Computed values of mean nearest-neighbour distance, elastic constant C12 and transverse speed of sound for crystals of the Cu3Au type

Listed below are the calculated mean nearest-neighbour distance, elastic constant C12 and transverse speed of sound of 18 crystals of the Cu3Au type. All values come from MACE-MPA-0 calculations carried out in MACE.

| crystal | mean nearest-neighbour distance (Å) | C12 (GPa) | transverse speed of sound (km/s) |
|---|---|---|---|
| AgPb3 | 3.4214 | 37.5 | 0.875 |
| NaPb3 | 3.4811 | 27.0 | 1.163 |
| LaPb3 | 3.5057 | 41.5 | 1.373 |
| NiAu3 | 2.8487 | 124.0 | 1.441 |
| TaHg3 | 3.0585 | 99.5 | 1.546 |
| Li3Hg | 2.9245 | 23.4 | 1.602 |
| TaAg3 | 2.9500 | 105.5 | 1.694 |
| SrSn3 | 3.4481 | 26.6 | 1.725 |
| ScIn3 | 3.2074 | 43.0 | 1.910 |
| Pd3Pt | 2.7940 | 155.0 | 2.010 |
| PtW3 | 2.8121 | 256.6 | 2.167 |
| PtMo3 | 2.8085 | 238.2 | 2.505 |
| YGa3 | 3.0289 | 40.1 | 2.540 |
| TiPt3 | 2.7882 | 190.7 | 2.555 |
| Al3Rh | 2.7285 | 121.5 | 3.035 |
| LuAl3 | 2.9671 | 47.2 | 3.272 |
| Rh3Mo | 2.7310 | 204.9 | 3.784 |
| TiAl3 | 2.8002 | 82.8 | 4.392 |

- The elastic constant C12 is highest for PtW3, at 256.6 GPa, and lowest for Li3Hg, at 23.4 GPa.
- As a general tendency, the mean nearest-neighbour distance is smaller where the elastic constant C12 is higher.
- The tendency does not hold for every pair. For PtW3, the elastic constant C12 is higher than for Al3Rh (256.6 GPa and 121.5 GPa), but the mean nearest-neighbour distance is larger (2.8121 Å and 2.7285 Å).
- The 4 crystals that contain platinum have a mean elastic constant C12 of 210.1 GPa, while the others have a mean of 73.2 GPa.